## A table of maximum gap near the Fermi level, substitution energy and distance to the site's neighbours for silicon-doped crystals

The table below lists the maximum gap near the Fermi level, substitution energy and distance to the site's neighbours of 13 silicon-doped crystals, all calculated with PBEsol in GPAW 26.7.0.

| crystal | crystal structure | defect | max. gap near the Fermi level (eV) | substitution energy (eV) | mean distance to neighbours (Å) |
|---|---|---|---|---|---|
| AlGa2Sb2As | Imm2 | Si-doped, cell of 30 atoms | 0.3 | 1.47 | 2.5420 |
| Al2In2AsP3 | Pm | Si-doped, cell of 32 atoms | 0.6 | 1.64 | 2.4777 |
| Ge2PBr | – | Si-doped, sheet, cell of 32 atoms | 0.9 | 1.08 | 2.4553 |
| Al2SbP | P-4m2 | Si-doped, cell of 32 atoms | 0.4 | 1.42 | 2.4535 |
| Al3Ga3Sb4As2 | Cm | Si-doped, cell of 24 atoms | 0.3 | 0.81 | 2.4326 |
| AlGa3SbAs3 | Pmm2 | Si-doped, cell of 32 atoms | 0.2 | 1.38 | 2.4175 |
| AlGa5As6 | P3m1 | Si-doped, cell of 48 atoms | 0.3 | 1.09 | 2.4152 |
| AlGa2As3 | Imm2 | Si-doped, cell of 30 atoms | 0.8 | 1.39 | 2.4051 |
| Li2AlInSe4 | I-4 | Si-doped, cell of 32 atoms | 1.9 | 2.45 | 2.3981 |
| AlF3 | R-3c | Si-doped, cell of 32 atoms | 5.7 | 5.65 | 1.8863 |
| TiO2 | P4_2/mnm | Si-doped, cell of 24 atoms | 1.8 | 1.63 | 1.8281 |
| Ge3N4 | P6_3/m | Si-doped, cell of 28 atoms | 2.2 | -2.34 | 1.7562 |
| C | diamond | Si-doped, cell of 54 atoms | 3.7 | 4.42 | 1.7281 |

Of all the crystals in the table, Si-doped AlF3 has the largest maximum gap near the Fermi level, 5.7 eV, and Si-doped AlGa3SbAs3 the smallest, 0.2 eV. As a rule, though not without exceptions, a larger distance to the site's neighbours goes together with a smaller maximum gap near the Fermi level in this table. A case that runs against it is Si-doped Al2In2AsP3, whose distance to the site's neighbours of 2.4777 Å exceeds the 2.4175 Å of Si-doped AlGa3SbAs3, while its maximum gap near the Fermi level of 0.6 eV is larger than the value for Si-doped AlGa3SbAs3, 0.2 eV. Averaging the maximum gap near the Fermi level over the 6 crystals that contain arsenic gives 0.4 eV, compared with 2.4 eV for the rest. The defect energies are for neutral defects, with atoms exchanged with the pure elements.